This table holds calculated values for 13 crystals that contain tin. It gives their formation energy, shear modulus and Poisson's ratio. r2SCAN in the unnamed plane-wave code was used.

```
crystal                formation energy (eV/atom)  shear modulus (GPa)  Poisson's ratio
CdCu2SnTe4 (Aem2)                           -0.22                 16.1             0.34
SnO2 (P4_2/mnm)                             -1.87                 98.2             0.30
Cu2HgSnTeSeS2 (Cm)                          -0.31                 21.6             0.34
Ti4Fe8SnC3 (Pm-3m)                           0.63                 30.9             0.44
SnAs (rock salt)                            -0.06                 36.4             0.28
Mg2SnS3 (Immm)                              -1.18                 38.8             0.26
GeSn2Te3Se (Cm)                             -0.17                 15.3             0.31
Ge2SnPbSe4 (P4/mmm)                         -0.28                 36.5             0.23
GeSn2Se4 (C2/m)                             -0.29                 18.4             0.33
SiSnC2 (P3m1)                                0.34                124.9             0.21
LuAuSn (half-Heusler)                       -0.89                 48.4             0.28
Ni2AgSn (Heusler)                            0.01                 35.5             0.39
Si2Ge3Sn (Cmc2_1)                            0.04                 53.2             0.21
```

No clear tendency connects the formation energy with the shear modulus in these crystals. The formation energy is highest for Ti4Fe8SnC3 (0.63 eV/atom) and lowest for SnO2 (-1.87 eV/atom).